### Results for bismuth vacancies: density of states near the Fermi level and outward shift of the neighbours

This table holds calculated density of states near the Fermi level and outward shift of the neighbours for 13 bismuth vacancies. The calculations used PBE and were run in VASP.

| crystal | crystal structure | defect | DOS within 0.4 eV of the Fermi level (states/eV per atom) | mean outward shift of neighbours (Å) |
|---|---|---|---|---|
| Pt3Bi2S2 | I2_13 | Bi vacancy, cell of 27 atoms | 0.3 | 0.383 |
| YRuBi | half-Heusler | Bi vacancy, cell of 23 atoms | 1.0 | 0.181 |
| LuScBiSb | R3m | Bi vacancy, cell of 27 atoms | 0.3 | 0.006 |
| La2BiO2 | I4/mmm | Bi vacancy, cell of 24 atoms | 0.2 | −0.033 |
| Au2Bi | cubic Laves | Bi vacancy, cell of 23 atoms | 0.3 | −0.051 |
| ZnSnBi2 | R3m | Bi vacancy (next to 3 Sn and 1 Zn), cell of 27 atoms | 0.4 | −0.360 |
| InNi3Bi | P-6m2 | Bi vacancy, cell of 29 atoms | 0.9 | −1.093 |
| Ga2InBi3 | P3m1 | Bi vacancy (next to 4 Ga), cell of 23 atoms | 0.3 | −0.075 |
| TlBi2 | P6/mmm | Bi vacancy, cell of 35 atoms | 0.5 | −0.029 |
| CuBiTeO | P4/nmm | Bi vacancy, cell of 31 atoms | 0.3 | 0.204 |
| Lu2AgIrBi2 | R3m | Bi vacancy (4-fold site), cell of 23 atoms | 0.3 | −0.030 |
| MgSnBi2 | R3m | Bi vacancy (next to 3 Mg and 1 Sn), cell of 27 atoms | 0.3 | −0.415 |
| LaLuPt2Bi2 | R3m | Bi vacancy (10-fold site), cell of 23 atoms | 0.2 | 0.008 |

For these crystals, the density of states near the Fermi level and the outward shift of the neighbours appear unrelated. The Bi vacancy in Pt3Bi2S2 and the Bi vacancy in InNi3Bi mark the two ends of the outward shift of the neighbours range. The value is 0.383 Å for the Bi vacancy in Pt3Bi2S2 and −1.093 Å for the Bi vacancy in InNi3Bi.